**Crystals that contain sulfur compared by minimum direct gaps**

For 7 crystals that contain sulfur, the minimum direct gaps were calculated with GPAW at the HSE06@PBE level and are given in the table. The geometries were taken from earlier relaxations with PBE+D3(BJ). Values of the mean atomic mass follow from the composition and were not obtained from the calculations.

```
crystal     structure  minimum direct gap (eV)  mean atomic mass (u)
WTeS             C2/m                    1.531                 114.5
W3MoSe4S4          Pm                    1.664                  91.0
Mo4Se5S3           Cm                    1.628                  72.9
Ga6TeSe3S2       P321                    1.762                  70.6
As4Se3S3           Cm                    1.327                  63.3
AsPS3            C2/m                    1.280                  40.4
AlPS4            I222                    3.702                  31.0
```

A clear trend of the mean atomic mass with the minimum direct gap is not found for these crystals. The minimum direct gap ranges from 1.280 eV for AsPS3 to 3.702 eV for AlPS4.